## Computed mean nearest-neighbour distance, net spin moment per atom and formation energy across crystals of space group P3m1

For 7 crystals of space group P3m1, I calculated mean nearest-neighbour distance, net spin moment per atom and formation energy with PBE+D3(BJ) in GPAW, and the table collects them. Keep in mind that the mean atomic mass is simply worked out from the formula. As with any calculation of this kind, it is not clear from these results whether all of these crystals can be made. Some have never been made.

```
crystal    mean atomic mass (u)  mean nearest-neighbour distance (Å)  net moment per atom (μB)  formation energy (eV/atom)
VSnS4                     49.65                               2.4701                      0.17                     −0.6671
NbMnW2S8                  64.33                               2.3890                      0.08                     −0.9130
TaReMo2S8                 67.96                               2.4131                      0.04                     −0.9016
PtReMo2S8                 69.14                               2.4066                      0.02                     −0.5540
YMoSe3                    84.35                               2.5523                      0.25                     −0.7856
VSnTe4                   113.34                               2.8285                      0.25                     −0.1398
Re2TeSe2S                115.00                               2.5040                      0.05                     −0.0960
```

Crystals with a higher formation energy mostly have a higher mean atomic mass as well, though not in every case. Against the tendency, VSnS4 and TaReMo2S8 stand the other way round in mean atomic mass: VSnS4 has the higher formation energy (−0.6671 eV/atom vs. −0.9016 eV/atom), but a mean atomic mass of 49.65 u, which is lower than 67.96 u. Mean formation energy: −0.7471 eV/atom for the 3 crystals that contain molybdenum, −0.4540 eV/atom for all the others.